This table covers 16 films with (100) faces that contain nitrogen. For each of them it gives the mean nearest-neighbour distance and surface energy. The values come from PET-OMAD-S calculations run in UPET 0.3.1.

```
crystal         crystal structure    film  mean nearest-neighbour distance (Å)  surface energy (J/m²)
Hf5C2N3(100)                 R-3m  11.1 Å                                 2.16                    3.7
Sc4InN5(100)                 C2/m  13.8 Å                                 2.12                    3.2
YSc5N6(100)                  C2/m   9.7 Å                                 2.10                    2.8
GaAlN2(100)                Pca2_1   8.2 Å                                 1.84                    2.0
TiVW2N2(100)                 Imm2   8.4 Å                                 2.03                    1.9
MgSiN2(100)                Pna2_1   5.3 Å                                 1.75                    1.8
ZnGeN2(100)                Pna2_1  10.9 Å                                 1.85                    1.7
InAlN2(100)                Pna2_1   5.8 Å                                 1.87                    1.6
Nb4N3(100)                 I4/mmm   8.7 Å                                 2.12                    1.5
YSc2InN4(100)               I-4m2   4.7 Å                                 2.17                    1.0
Ga5P4N(100)                  Imm2   5.6 Å                                 2.17                    0.9
AlCu2IN2(100)               I-4m2   5.7 Å                                 2.08                    0.8
In3AsN2(100)                 Imm2   3.7 Å                                 2.15                    0.7
La4S3N2(100)                 Pnnm   6.8 Å                                 2.52                    0.5
Li2CN2(100)                I4/mmm   5.5 Å                                 1.54                    0.4
GaIn2As2N(100)               Imm2   3.8 Å                                 2.13                    0.4
```

The surface energies and the mean nearest-neighbour distances of these crystals appear unrelated. Sorted by mean nearest-neighbour distance, the table starts with Li2CN2(100) at 1.54 Å. It ends with La4S3N2(100) at 2.52 Å.